The table lists lattice parameter a, shear modulus and minimum optical phonon frequency for 10 crystals of space group P4mm that contain nitrogen. All values were calculated with PET-OMat-S in UPET 0.3.1.

```
crystal      a (Å)  shear modulus (GPa)  min. optical phonon at Γ (cm⁻¹)
Ta2CrWN2      3.06               160.58                              104
TiTaNb2N4     3.07               117.25                               81
Nb2Cr2CN      3.10               135.89                              146
HfTaNb2N4     3.11               107.69                               65
ZrTaNb2N4     3.12               103.81                               65
HfWMo2N2      3.13               136.16                              103
YSc4InN6      3.27               118.77                               93
Mn3Co3Ni2N2   3.77                66.05                               98
Sr2GaAsN4     3.86                35.84                               92
Cd2Co3Ni3N2   3.86                74.83                               97
```

The shear modulus ranges from 35.84 GPa for Sr2GaAsN4 to 160.58 GPa for Ta2CrWN2. Crystals with a higher shear modulus mostly have a smaller lattice parameter a. HfWMo2N2 and TiTaNb2N4 are an example of an exception. Although the shear modulus of HfWMo2N2 is higher, at 136.16 GPa against 117.25 GPa, its lattice parameter a is larger, at 3.13 Å against 3.07 Å. Along the series TiTaNb2N4 117.25 GPa, ZrTaNb2N4 103.81 GPa, HfTaNb2N4 107.69 GPa, one element is replaced by a heavier member of its group. The shear modulus changes direction within the series.